### Calculated values of density of states near the Fermi level, defect formation energy and outward shift of the neighbours across titanium vacancies

This table summarises the density of states near the Fermi level, defect formation energy and outward shift of the neighbours of 13 titanium vacancies. Each value comes from a PBEsol calculation run in the unnamed code.

```
crystal,crystal structure,defect,DOS within 0.4 eV of the Fermi level (states/eV per atom),defect formation energy (eV),mean outward shift of neighbours (Å)
Ti3Mn8Al,P3m1,"Ti vacancy (next to 1 Al, 12 Mn and 3 Ti), cell of 35 atoms",1.1,4.5,-0.027
Ti3PtSi4,Pm,"Ti vacancy (site 2 of 3), cell of 31 atoms",0.6,1.9,-0.091
TiSi,Pnma,"Ti vacancy, cell of 31 atoms",0.5,1.8,-0.095
ZrTi3Si4,Pm,"Ti vacancy (site 3 of 3), cell of 31 atoms",0.5,3.7,-0.051
Hf2Ti5IrSi8,Pm,"Ti vacancy (site 3 of 5), cell of 31 atoms",0.5,2.9,-0.118
ZrTiSiGe,Pm,"Ti vacancy (site 4 of 4), cell of 31 atoms",0.4,2.7,-0.070
Ti4Si5Ge3,C2,"Ti vacancy (site 2 of 3), cell of 35 atoms",0.4,3.7,-0.037
HfTi4N5,R-3m,"Ti vacancy (site 1 of 2), cell of 39 atoms",0.4,4.0,0.070
Ti2NbAl9,C2/m,"Ti vacancy, cell of 35 atoms",0.4,2.5,-0.012
Zr2HfTi3N6,Cm,"Ti vacancy (site 1 of 3), cell of 35 atoms",0.3,3.3,0.082
Ti3SiC2,P6_3/mmc,"Ti vacancy (6-fold site), cell of 47 atoms",0.3,7.8,0.076
TiC,R-3m,"Ti vacancy, +3% biaxial strain in the (111) plane, cell of 31 atoms",0.2,7.2,0.071
ZrHf2TiC2N2,P4/mmm,"Ti vacancy, cell of 31 atoms",0.2,4.7,0.137
```

The outward shift of the neighbours ranges from −0.118 Å for the Ti vacancy in Hf2Ti5IrSi8 to 0.137 Å for the Ti vacancy in ZrHf2TiC2N2. There is a broad tendency for a larger outward shift of the neighbours to go with a lower density of states near the Fermi level. Compare the Ti vacancy in Ti3Mn8Al with the Ti vacancy in TiSi: the former has the larger outward shift of the neighbours, at −0.027 Å against −0.095 Å, but its density of states near the Fermi level of 1.1 states/eV per atom is higher than the 0.5 states/eV per atom of the Ti vacancy in TiSi. For the 3 entries that contain nitrogen, the mean outward shift of the neighbours comes to 0.096 Å. For all other entries it is −0.035 Å.

The energies below are for neutral defects, taking the pure elements as the source and sink of the exchanged atoms.